## Transverse speed of sound, volume per atom, elastic constant C11 and minimum optical phonon frequency for crystals that contain thallium

The table below lists 13 crystals that contain thallium with their transverse speed of sound, volume per atom, elastic constant C11 and minimum optical phonon frequency. All values were calculated with MACE-MPA-0 in MACE.

```
crystal             transverse speed of sound (km/s)  volume per atom (Å³)  C11 (GPa)  min. optical phonon at Γ (cm⁻¹)
Cs4TlCl5 (I4)                                   1.24                42.323       24.8                               32
Ba2TlRuO6 (Fm-3m)                               2.53                15.199      177.8                             -115
TlCuTe2 (P-4m2)                                 1.25                32.501       55.4                               33
InTlP2 (R3m)                                    1.89                27.272       95.3                               46
LiLa2ZnTl2 (P-6m2)                              1.70                26.104       82.8                              -48
GaTlP2 (R3m)                                    2.05                24.167       96.7                               52
GdZnTl (P6_3/mmc)                               1.96                23.484      120.2                              -61
TlCdSbS (R3m)                                   1.42                32.474       57.8                               33
TlSb2 (P6/mmm)                                  1.01                29.774       59.6                               23
GaTlCu2S4 (I-42m)                               2.12                20.953       84.2                               62
Tl2SnBiAsS6 (P3)                                1.37                27.927       51.8                               30
AlTlNi2 (P4/mmm)                                2.02                14.503      187.2                               23
TlCd3 (R-3m)                                    0.60                25.512       28.4                               17
```

On the whole, a higher transverse speed of sound goes with a higher elastic constant C11 in this table. Expect some exceptions. An example that breaks the pattern: GaTlCu2S4 (transverse speed of sound 2.12 km/s, elastic constant C11 84.2 GPa) and GdZnTl (transverse speed of sound 1.96 km/s, elastic constant C11 120.2 GPa). Although the transverse speed of sound of GaTlCu2S4 is higher, its elastic constant C11 is lower. We see the same kind of exception with Tl2SnBiAsS6 and TlSb2. With 1.37 km/s, Tl2SnBiAsS6 has a higher transverse speed of sound than TlSb2 at 1.01 km/s, but Tl2SnBiAsS6 has an elastic constant C11 of 51.8 GPa, which is lower than the 59.6 GPa found for TlSb2. Among these crystals, AlTlNi2 has the highest elastic constant C11 (187.2 GPa) and Cs4TlCl5 the lowest (24.8 GPa). GaTlP2 and AlTlNi2 have nearly the same transverse speed of sound (2.05 km/s and 2.02 km/s), but their elastic constant C11 differs clearly: 96.7 GPa against 187.2 GPa. In the table below, a negative phonon frequency stands for an imaginary one. An imaginary frequency means the structure is not stable in this form. Keep in mind that not every crystal listed here has necessarily been made. Some are known only from calculations, and these calculations cannot show whether they can be made.